For 7 crystals of space group I-4m2 that contain selenium we collect here the minimum direct gaps, obtained from calculations with r2SCAN in VASP. All structures were first relaxed with PBE and then used as they were. It should be kept in mind that the mean atomic mass follows from the formula alone and is not a computed result.

| crystal | mean atomic mass (u) | minimum direct gap (eV) |
|---|---|---|
| ScSnSe2I | 90 | 0.88 |
| Zn5TeSe2S2 | 68 | 1.53 |
| Cd5TeSe4 | 101 | 0.82 |
| Zn4CdSe5 | 77 | 1.46 |
| Zn5Te3Se2 | 87 | 1.41 |
| Mg5Se3S2 | 42 | 3.35 |
| Cd3Hg2Te4Se | 133 | 0.23 |

The ranking by minimum direct gap is the exact reverse of the ranking by mean atomic mass for every crystal in the table.